Table of formation energy, density of states near the Fermi level and mean nearest-neighbour distance for crystals that contain gold

For 13 crystals that contain gold, the formation energy, density of states near the Fermi level and mean nearest-neighbour distance were calculated with PBE using VASP, and the results are given below. Unlike the other columns, the mean atomic mass is determined by the composition alone and does not come from the calculations.

| crystal | structure | formation energy (eV/atom) | DOS within 0.2 eV of the Fermi level (states/eV per atom) | mean nearest-neighbour distance (Å) | mean atomic mass (u) |
|---|---|---|---|---|---|
| AuPdSi2 | Cmcm | -0.076 | 0.4 | 2.532 | 89.89 |
| In4Au | Ccce | -0.119 | 0.4 | 2.903 | 131.25 |
| Cu2AuPdSn2 | I4mm | -0.181 | 0.3 | 2.696 | 111.32 |
| Au3Pd3Sb2 | R-3m | -0.188 | 0.4 | 2.783 | 144.21 |
| Al4AuPd | R-3m | -0.532 | 0.3 | 2.565 | 68.55 |
| NdCoAuSi3 | P-6m2 | -0.347 | 1.1 | 2.577 | 80.73 |
| Cd2AgAu | Heusler | -0.128 | 0.3 | 2.932 | 132.41 |
| In3Cu2Au2Sn | Pmm2 | -0.086 | 0.3 | 2.747 | 123.03 |
| Ga3Au3Sb2 | Pmm2 | -0.058 | 0.4 | 2.631 | 130.45 |
| Au2Pd | Cmcm | -0.091 | 0.3 | 2.865 | 166.79 |
| CdAuSb | half-Heusler | -0.123 | 0.3 | 2.890 | 143.71 |
| AgAu3Sn4 | R3 | -0.099 | 0.5 | 2.894 | 146.70 |
| YAu2Si2 | I4/mmm | -0.575 | 0.2 | 2.590 | 107.80 |

The mean atomic mass and the mean nearest-neighbour distance largely increase together: the larger the mean nearest-neighbour distance, the higher the mean atomic mass in most cases. An exception to this tendency is Cd2AgAu: its mean nearest-neighbour distance is larger than that of Au2Pd (2.932 Å against 2.865 Å), yet its mean atomic mass is lower (132.41 u against 166.79 u). The mean nearest-neighbour distance ranges from 2.532 Å for AuPdSi2 to 2.932 Å for Cd2AgAu.